### Computed in-plane Young's modulus and mean nearest-neighbour distance across sheets that contain platinum

The table below lists the in-plane Young's modulus and mean nearest-neighbour distance of 7 sheets that contain platinum, all calculated with PBEsol in GPAW.

| crystal | in-plane Young's modulus (N/m) | mean nearest-neighbour distance (Å) |
|---|---|---|
| PtO2 | 137.77 | 2.025 |
| PtS2 | 81.49 | 2.378 |
| PtSnS4 | 79.72 | 2.413 |
| PtSeS | 72.58 | 2.428 |
| PtSe2 | 67.84 | 2.500 |
| PtSnSe4 | 67.05 | 2.539 |
| ZrPtSe4 | 48.83 | 2.562 |

Looking at the mean nearest-neighbour distance, the extremes are ZrPtSe4 at 2.562 Å and PtO2 at 2.025 Å. In this set, the order by mean nearest-neighbour distance is the order by in-plane Young's modulus turned upside down, entry for entry.